For 10 crystals of three elements, the density and volume per atom shown below come from calculations with PBEsol, run in VASP. The column for mean atomic mass is the exception here: it is read off the formula, not computed.

```
crystal,structure,mean atomic mass (u),density (g/cm³),volume per atom (Å³)
Si3SnO8,P-4m2,28,2.342,19.555
Li2BrCl,R-3m,32,2.979,18.006
Ta3VO10,P4mm,54,4.987,17.929
AlGa5Sb6,P31m,92,5.338,28.676
ZrTiN2,P3m1,42,6.564,10.569
Zr3Cu4Pd,Im-3m,79,8.334,15.798
Co6AsP,C2,57,8.776,10.868
TiAlPt,P6_3/mmc,90,9.964,14.995
Ta2Nb5N7,C2/m,66,10.425,10.519
Ag2AuPt3,P4/mmm,166,17.489,15.793
```

- By and large, the larger the volume per atom, the lower the density.
- The tendency has exceptions, among them Ag2AuPt3 and ZrTiN2. Although the volume per atom of Ag2AuPt3 is larger, at 15.793 Å³ against 10.569 Å³, its density is higher: 17.489 g/cm³ against 6.564 g/cm³.
- Heavier atoms explain it. The mean atomic mass of Ag2AuPt3 is 166 u, while that of ZrTiN2 is 42 u, so Ag2AuPt3 ends up denser even with its larger volume per atom.
- Also at odds with the tendency are AlGa5Sb6 and Li2BrCl. Of the two, AlGa5Sb6 has the larger volume per atom, at 28.676 Å³ against 18.006 Å³ for Li2BrCl, and yet its density of 5.338 g/cm³ is higher than the 2.979 g/cm³ of Li2BrCl.
- The explanation is the mass of the atoms. On average, an atom of AlGa5Sb6 weighs 92 u, compared with 32 u for Li2BrCl, and that more than makes up for the extra room each atom of AlGa5Sb6 takes up.
- AlGa5Sb6 tops the list for volume per atom with 28.676 Å³, while Ta2Nb5N7 comes last with 10.519 Å³.
- In volume per atom, Zr3Cu4Pd and Ag2AuPt3 hardly differ (15.798 Å³ and 15.793 Å³), yet the density of Zr3Cu4Pd is 8.334 g/cm³ while that of Ag2AuPt3 is 17.489 g/cm³.